**Computed transverse speeds of sound across crystals of space group Pmm2**

None of the values below were measured. The transverse speeds of sound of these 7 crystals of space group Pmm2 were calculated with PBEsol in VASP. No calculation was needed for the mean atomic mass, which the formula determines.

<table>
<tr><th>crystal</th><th>mean atomic mass (u)</th><th>transverse speed of sound (km/s)</th></tr>
<tr><td>Zn2Cd4Te5Se</td><td>108.11</td><td>1.7</td></tr>
<tr><td>SiGe2Pb</td><td>95.14</td><td>2.3</td></tr>
<tr><td>AlInSbAs</td><td>84.62</td><td>2.4</td></tr>
<tr><td>Ga4SbAs2P</td><td>72.68</td><td>2.8</td></tr>
<tr><td>BaSn2PbO6</td><td>67.79</td><td>3.2</td></tr>
<tr><td>Al8As7P</td><td>48.21</td><td>3.4</td></tr>
<tr><td>CaTi2PbO6</td><td>43.90</td><td>2.4</td></tr>
</table>

Where the transverse speed of sound is higher, the mean atomic mass is mostly lower. The tendency has exceptions, among them BaSn2PbO6 and CaTi2PbO6. Although the transverse speed of sound of BaSn2PbO6 is higher, at 3.2 km/s against 2.4 km/s, its mean atomic mass is higher: 67.79 u against 43.90 u.